## Surface energy and mean nearest-neighbour distance of films with (0001) faces

This entry gives surface energy and mean nearest-neighbour distance for 17 films with (0001) faces. The values come from LDA calculations in SIESTA 5.4.2.

```
crystal,crystal structure,film,surface energy (J/m²),mean nearest-neighbour distance (Å)
Na3Bi(0001),P6_3/mmc,14.4 Å,0.35,3.0864
Sb(0001),R-3m,14.7 Å,0.38,2.9194
Na3P(0001),P6_3/mmc,4.4 Å,0.45,2.8146
Cd(0001),hcp,13.2 Å,0.58,2.9545
Mg(0001),R-3m,13.1 Å,0.71,3.1239
Li5In4(0001),P-3m1,8.8 Å,0.80,2.8221
GeO2(0001),P3_121,11.2 Å,1.21,1.7550
In3Ni2(0001),P-3m1,5.3 Å,1.39,2.6266
Ag3Au2(0001),R-3m,11.8 Å,1.49,2.8473
In2O3(0001),R-3c,4.9 Å,1.52,2.0293
Ni3S2(0001),R32,7.0 Å,1.85,2.1758
Ni3Sn(0001),P6_3/mmc,8.4 Å,2.04,2.4794
Cu(0001),hcp,4.2 Å,2.22,2.4588
Rh(0001),hcp,4.3 Å,2.65,2.5918
CoNi2(0001),CdI2 type,18.0 Å,2.82,2.3986
Si3N4(0001),P6_3/m,5.9 Å,3.17,1.6593
RhRu2(0001),CdI2 type,13.2 Å,3.55,2.6100
```

Surface energy and mean nearest-neighbour distance tend to move in opposite directions. Where the surface energy is higher, the mean nearest-neighbour distance is mostly smaller. An example that breaks the trend is RhRu2(0001), whose surface energy of 3.55 J/m² is higher than the 1.21 J/m² of GeO2(0001), but whose mean nearest-neighbour distance of 2.6100 Å is larger than the 1.7550 Å of GeO2(0001). The mean nearest-neighbour distance of Mg(0001) is 3.1239 Å, the largest here. The mean nearest-neighbour distance of Si3N4(0001) is 1.6593 Å, the smallest here.